**Calculated formation energy, mean nearest-neighbour distance, longitudinal speed of sound and density of crystals of four elements**

The following table gives formation energy, mean nearest-neighbour distance, longitudinal speed of sound and density for each of 7 crystals of four elements, as calculated at the MACE-MPA-0 level in MACE 0.3.16.

| crystal | formation energy (eV/atom) | mean nearest-neighbour distance (Å) | longitudinal speed of sound (km/s) | density (g/cm³) |
|---|---|---|---|---|
| Ge2SnPbSe4 (P4/mmm) | −0.31 | 2.962 | 3.65 | 6.3 |
| Al3Cu4AgPt2 (Cm) | −0.35 | 2.509 | 4.28 | 9.2 |
| Ba2SrTi3O9 (P3m1) | −3.25 | 2.055 | 5.79 | 5.5 |
| HfTi2SnO8 (P2) | −2.95 | 1.966 | 6.44 | 5.6 |
| Nb3Ni4WSi4 (Pm) | −0.64 | 2.405 | 6.45 | 8.4 |
| ZrHf2TiN4 (Cm) | −1.78 | 2.218 | 6.62 | 10.1 |
| AlGaBN3 (P3m1) | −0.74 | 1.738 | 8.72 | 4.4 |

When the crystals are compared pairwise, the one with the higher longitudinal speed of sound mostly has the smaller mean nearest-neighbour distance. Not every pair follows the rule. For Nb3Ni4WSi4 the longitudinal speed of sound is 6.45 km/s and for Ba2SrTi3O9 it is 5.79 km/s, yet the mean nearest-neighbour distance of Nb3Ni4WSi4 (2.405 Å) is larger than that of Ba2SrTi3O9 (2.055 Å).